### The mean nearest-neighbour distances of crystals of space group I-42m that contain arsenic

The following table gives the calculated mean nearest-neighbour distances of 6 crystals of space group I-42m that contain arsenic. The calculations were carried out with PET-OMat-S+D3(BJ) in UPET 0.3.1. The mean atomic mass given in the table is not a result of the calculations but follows directly from the formula.

| crystal | mean nearest-neighbour distance (Å) | mean atomic mass (u) |
|---|---|---|
| Ga2CdPbAs4 | 2.533 | 94.8 |
| Ga2CdGeAs4 | 2.476 | 78.0 |
| B4Sb2AsP | 2.064 | 49.1 |
| Ga2CdSnAs4 | 2.521 | 83.8 |
| Ga3AlAs4 | 2.456 | 67.0 |
| Ga2CdSiAs4 | 2.423 | 72.5 |

- The mean nearest-neighbour distance ranges from 2.064 Å for B4Sb2AsP to 2.533 Å for Ga2CdPbAs4.
- The mean atomic mass and the mean nearest-neighbour distance are broadly related in the same sense, a higher mean atomic mass usually going with a larger mean nearest-neighbour distance.
- Comparison of Ga2CdSiAs4 with Ga3AlAs4 shows a departure from this pattern. The mean atomic mass of Ga2CdSiAs4 is higher (72.5 u compared with 67.0 u), whereas its mean nearest-neighbour distance is smaller (2.423 Å compared with 2.456 Å).